## Density and lattice parameter a of crystals of the NiAs type that contain sulfur

Here we look at 9 crystals of the NiAs type that contain sulfur. The table shows their density and lattice parameter a. We calculated these values with r2SCAN+rVV10, using VASP 6.6.1. The mean atomic mass was not computed by the program. It is simply worked out from the formula.

```
crystal  mean atomic mass (u)  density (g/cm³)  a (Å)
PbS                       120             7.47   4.10
CdS                        72             5.88   3.83
NiS                        45             5.78   3.40
SnS                        75             5.12   3.93
TiS                        40             4.50   3.26
GeS                        52             4.35   3.70
ScS                        39             3.56   3.61
BS                         21             3.29   3.04
BeS                        21             2.77   3.29
```

Let us start with the lattice parameter a. PbS has the largest lattice parameter a in the table, at 4.10 Å. BS has the smallest, at 3.04 Å. Now compare the lattice parameter a with the mean atomic mass. Crystals with a larger lattice parameter a mostly have a higher mean atomic mass as well. This is a tendency, not a strict rule. Not every crystal follows this trend. Compare ScS with NiS. ScS has the larger lattice parameter a of the two, 3.61 Å against 3.40 Å. Yet its mean atomic mass is lower, 39 u against 45 u.